## Crystals of space group P4/mmm: formation energy, Poisson's ratio and elastic constant C33

Formation energy, Poisson's ratio and elastic constant C33 of 10 crystals of space group P4/mmm, from r2SCAN calculations in the unnamed plane-wave code. The mean atomic mass is not a calculated result. It follows from the formula.

| crystal | formation energy (eV/atom) | Poisson's ratio | C33 (GPa) | mean atomic mass (u) |
|---|---|---|---|---|
| Cu2AgRh | 0.11 | 0.38 | 201 | 84.5 |
| ScAl2GaSb4 | −0.19 | 0.36 | 90 | 82.0 |
| Ta3Nb | 0.01 | 0.36 | 266 | 158.9 |
| Al6Cu3PtRu2 | −0.59 | 0.30 | 215 | 62.5 |
| Ti2TaRu3 | −0.70 | 0.30 | 422 | 96.6 |
| TiInN2 | −0.62 | 0.28 | 295 | 47.7 |
| Al2RhMo | −0.54 | 0.28 | 332 | 63.2 |
| TaAlRu2 | −0.75 | 0.27 | 458 | 102.5 |
| BaCaHf2O6 | −3.56 | 0.26 | 357 | 63.0 |
| Al5AgWMo | −0.10 | 0.24 | 298 | 65.3 |

Poisson's ratio tends to fall as elastic constant C33 rises in this table. An exception is Ti2TaRu3: its elastic constant C33 is higher than that of Al5AgWMo (422 GPa against 298 GPa), yet its Poisson's ratio is higher (0.30 against 0.24). Cu2AgRh has the highest Poisson's ratio (0.38), and Al5AgWMo has the lowest Poisson's ratio (0.24).